**Computed ionisation energy and band gap of films that contain silicon**

For 14 films that contain silicon I ran PBE+D3 calculations in CP2K 2026.2. The table gives the resulting ionisation energy and band gap. I relaxed all crystal structures with PBE before these calculations.

| crystal | crystal structure | film | ionisation energy (eV) | band gap (eV) |
|---|---|---|---|---|
| SiGeO4(001) | P2_1 | 14.3 Å | 8.17 | 2.7 |
| SnSiO4(100) | P-42_1m | 9.1 Å | 7.47 | 1.8 |
| Si3N4(0001) | P6_3/m | 7.3 Å | 5.87 | 1.9 |
| Si2GeC(110) | Pmc2_1 | 9.0 Å | 4.89 | 0.7 |
| Li4SiGeS6(010) | Cm | 17.7 Å | 6.03 | 2.4 |
| SrAl2Si2(10-11) | P-3m1 | 6.5 Å | 4.27 | 0.2 |
| Si5Se2O8(001) | – | 9 Å, Se at the surface | 6.43 | 2.4 |
| ZnSiAsP(11-20) | R3m | 3.9 Å | 4.92 | 0.5 |
| Si2CN4(100) | Aea2 | 5.5 Å | 6.60 | 3.6 |
| SiC(10-10) | P6_3mc | 10.7 Å, H-capped | 4.97 | 2.6 |
| Si5S2O8(001) | – | 9 Å, S at the surface | 7.07 | 2.8 |
| SiO2(0001) | P3_121 | 7.4 Å | 8.54 | 3.7 |
| SiCO4(010) | Cc | 7.8 Å | 8.54 | 5.6 |
| Si5Te2O8(001) | – | 9 Å, Te at the surface | 5.56 | 1.5 |

SiCO4(010) has the largest band gap in the table, 5.6 eV. SrAl2Si2(10-11) has the smallest, 0.2 eV. Crystals with a larger band gap mostly have a higher ionisation energy too. One exception: SiC(10-10) has a larger band gap than SnSiO4(100), 2.6 eV against 1.8 eV, but its ionisation energy is lower, 4.97 eV against 7.47 eV. Si2CN4(100) and SiGeO4(001) break the tendency too. Si2CN4(100) has the larger band gap (3.6 eV against 2.7 eV), yet its ionisation energy is lower (6.60 eV against 8.17 eV).